### Overview of net spin moment per atom, density of states near the Fermi level and degree of spin polarisation near the Fermi level in crystals of space group P-4m2

For 6 crystals of space group P-4m2, the table gives the net spin moment per atom, density of states near the Fermi level and degree of spin polarisation near the Fermi level calculated with r2SCAN in GPAW. All calculations start from structures relaxed with PBE. The column for mean atomic mass is derived from the formula alone.

\begin{tabular}{lrrrr}
\hline
crystal & net moment per atom (μB) & DOS within 0.2 eV of the Fermi level (states/eV per atom) & degree of spin polarisation (\%) & mean atomic mass (u) \\
\hline
RbScFeN2 & 0.78 & 0.40 & 2 & 42.86 \\
Cr3Ga2Fe3C2 & 1.14 & 0.77 & 24 & 48.70 \\
Ga2Fe3Mo3C2 & 0.63 & 0.69 & 26 & 61.89 \\
RbScCuN2 & 0.19 & 0.18 & 35 & 44.40 \\
Li2VSe2 & 0.60 & 0.28 & 100 & 44.55 \\
Li2VTe2 & 0.60 & 0.33 & 100 & 64.00 \\
\hline
\end{tabular}

Degree of spin polarisation near the Fermi level averages 17 % among the 3 crystals that contain iron and 78 % among the others. Degree of spin polarisation near the Fermi level and net spin moment per atom tend to move in opposite directions here: a larger net spin moment per atom mostly comes with a lower degree of spin polarisation near the Fermi level. Against the tendency, Li2VSe2 has a larger net spin moment per atom than RbScCuN2 (0.60 μB against 0.19 μB) and still a degree of spin polarisation near the Fermi level that is higher, 100 % against 35 %.